All values of formation energy and lattice parameter a in the table refer to 8 crystals of the NiAs type and were computed with UPET 0.3.1 at the PET-MAD-S 1.6 level.

| crystal | formation energy (eV/atom) | a (Å) |
|---|---|---|
| PtSi | −0.640 | 3.71 |
| YN | −1.642 | 3.40 |
| NaBr | −1.838 | 4.09 |
| NbTe | −0.210 | 3.63 |
| MgBi | −0.172 | 4.50 |
| ScTe | −1.362 | 4.17 |
| SiSn | 0.543 | 3.95 |
| VP | −0.900 | 3.16 |

The formation energy does not follow the lattice parameter a in any evident way across this set. The highest formation energy in the table is found for SiSn, at 0.543 eV/atom, and the lowest for NaBr, at −1.838 eV/atom.